**Computed lattice parameter a, density of states near the Fermi level and Fermi velocity of crystals of space group P-6m2 that contain nitrogen**

Each row is one of 10 crystals of space group P-6m2 that contain nitrogen. The columns hold the lattice parameter a, density of states near the Fermi level and Fermi velocity. We calculated them in Quantum ESPRESSO with LDA.

| crystal | a (Å) | DOS within 0.2 eV of the Fermi level (states/eV per atom) | mean Fermi velocity (×10⁵ m/s) |
|---|---|---|---|
| HfMoN2 | 2.9551 | 0.608 | 2.95 |
| BSbN2 | 3.3056 | 0.396 | 3.84 |
| ZrTaN2 | 3.0157 | 0.350 | 4.64 |
| ZrHfN2 | 3.1219 | 0.256 | 6.40 |
| TiTaN2 | 2.9150 | 0.425 | 3.97 |
| HfTaN2 | 2.9960 | 0.311 | 5.06 |
| ZrNbN2 | 3.0244 | 0.370 | 4.42 |
| ZnSiN2 | 3.1007 | 0.264 | 5.33 |
| TiMoN2 | 2.8490 | 0.569 | 2.77 |
| TaWN2 | 2.8704 | 0.399 | 5.64 |

The Fermi velocity spans a range from 2.77 ×10⁵ m/s for TiMoN2 to 6.40 ×10⁵ m/s for ZrHfN2. In most cases a higher density of states near the Fermi level goes with a lower Fermi velocity. TaWN2 and ZrTaN2 break the pattern. TaWN2 has the higher density of states near the Fermi level, at 0.399 states/eV per atom against 0.350 states/eV per atom. Its Fermi velocity, 5.64 ×10⁵ m/s, is higher than the 4.64 ×10⁵ m/s of ZrTaN2. Look at TiTaN2 3.97 ×10⁵ m/s, ZrTaN2 4.64 ×10⁵ m/s, HfTaN2 5.06 ×10⁵ m/s. One element goes down the group, and the Fermi velocity grows step by step.